# The density of states near the Fermi level and work function of films with (001) faces

For 14 films with (001) faces, the density of states near the Fermi level and work function were calculated with PBE using PySCF 2.15.1, and the results are collected in the following table. Structural relaxation had already been done with PBEsol, and the calculations use those structures.

| crystal | crystal structure | film | DOS within 0.2 eV of the Fermi level (states/eV per atom) | work function (eV) |
|---|---|---|---|---|
| In2Cd(001) | C2/m | 22.8 Å | 0.4 | 3.944 |
| NbPSe(001) | Immm | 12.4 Å | 0.4 | 5.040 |
| Pb(001) | – | 7 Å, Pb at the surface | 0.8 | 3.707 |
| PrN(001) | rock salt | 5.0 Å | 2.4 | 1.774 |
| WSi2(001) | I4/mmm | 15.6 Å | 0.4 | 4.543 |
| La(001) | fcc | 10.2 Å | 1.8 | 2.740 |
| WSiGe(001) | – | 8 Å, Ge at the surface | 0.6 | 4.479 |
| HfSi2(001) | Cmcm | 5.5 Å | 0.4 | 4.445 |
| Hf2Ag(001) | I4/mmm | 11.8 Å | 1.4 | 3.892 |
| YSb(001) | rock salt | 18.4 Å | 0.1 | 4.336 |
| ZrHfAu(001) | – | 12 Å, Zr at the surface | 1.1 | 4.066 |
| Al(001) | fcc | 4.0 Å | 0.5 | 4.726 |
| Ag(001) | fcc | 4.1 Å | 0.3 | 4.438 |
| Ta(001) | bcc | 6.6 Å | 1.2 | 3.868 |

On the whole, a higher density of states near the Fermi level goes with a smaller work function in this table. For Al(001) and YSb(001) the tendency does not hold. With 0.5 states/eV per atom, the density of states near the Fermi level of Al(001) is higher than the 0.1 states/eV per atom of YSb(001), yet its work function, 4.726 eV, is larger than 4.336 eV.